# Crystals that contain sulfur and their band gap, density, mean nearest-neighbour distance and formation energy

The table lists the band gap, density, mean nearest-neighbour distance and formation energy of 11 crystals that contain sulfur, calculated with r2SCAN+D3(BJ) in VASP 6.6.1.

| crystal | structure | band gap (eV) | density (g/cm³) | mean nearest-neighbour distance (Å) | formation energy (eV/atom) |
|---|---|---|---|---|---|
| LiAg2PS4 | I-42m | 2.09 | 3.83 | 2.220 | −0.57 |
| InSbS | C2/m | 1.13 | 5.04 | 2.626 | −0.46 |
| WS3 | P4/ncc | 1.08 | 4.86 | 2.187 | −0.46 |
| Ga3InTe2SeS | Cm | 0.67 | 5.11 | 2.505 | −0.49 |
| ZrSn2Se3S3 | Cm | 0.65 | 4.93 | 2.601 | −0.87 |
| TiPt2Se4S2 | Cm | 0.63 | 7.21 | 2.438 | −0.74 |
| HfPt2TeSeS4 | Cm | 0.00 | 7.62 | 2.449 | −0.80 |
| VSbS4 | P2/m | 0.00 | 3.96 | 2.399 | −0.64 |
| TiNbReWS8 | Pmm2 | 0.00 | 5.79 | 2.411 | −1.01 |
| ReMoS4 | Pmmn | 0.00 | 6.41 | 2.381 | −0.74 |
| Nb2W2Se7S | Pm | 0.00 | 7.52 | 2.528 | −0.82 |

Crystals with a larger band gap tend to have a higher formation energy as well. A departure from this pattern appears for ZrSn2Se3S3 and VSbS4. The band gap is larger for ZrSn2Se3S3 (0.65 eV) than for VSbS4 (0.00 eV), yet the formation energy is lower for ZrSn2Se3S3 (−0.87 eV/atom) than for VSbS4 (−0.64 eV/atom).